### Crystals of space group C2/c: band gaps

For this table we took 19 crystals of space group C2/c and ran PBE calculations in CP2K 2026.2 to get their band gaps. We did not relax the structures in these runs. That had been done beforehand with PBEsol. Unlike the other columns, the mean atomic mass needed no calculation, since the formula fixed it.

```
crystal     mean atomic mass (u)  band gap (eV)
Rb2KF3                      44.5            5.9
CaZnSi2O6                   25.8            4.2
TaP4                        61.0            0.0
TiSiGe                      49.5            0.0
Ni4B3                       38.2            0.0
FeAs4                       71.1            0.2
Li2TaNbO6                   38.4            3.8
Ce3ZrO8                     53.3            2.0
Na2Al3AgO6                  27.6            2.1
ZrSiGe                      64.0            0.0
Al2AuBi2                   133.8            0.0
KCoSe2                      64.0            0.0
Ca2VN3                      28.9            1.7
KNaTiO3                     26.3            3.7
Pd4B3                       65.4            0.0
Cu2GeO2                     46.3            0.9
Mg2Te3O8                    43.0            3.4
Na3ClF2                     23.7            5.0
Pt4B3                      116.1            0.0
```

Among the 3 crystals that contain sodium, the average band gap was 3.6 eV, against 1.4 eV among all the others. When we lined up band gap against mean atomic mass, the crystals with a larger band gap mostly had a lower mean atomic mass, though not in every case.

Take Ce3ZrO8 and Ni4B3. Ce3ZrO8 had a larger band gap (2.0 eV vs. 0.0 eV) but a higher mean atomic mass (53.3 u vs. 38.2 u), which went against the trend. We saw the same thing again with Rb2KF3 and Na2Al3AgO6. Of the two, Rb2KF3 had the larger band gap (5.9 eV versus 2.1 eV), and still it had the higher mean atomic mass, 44.5 u versus 27.6 u. The calculations said nothing about whether all of these crystals can be made. A few of them exist only on paper.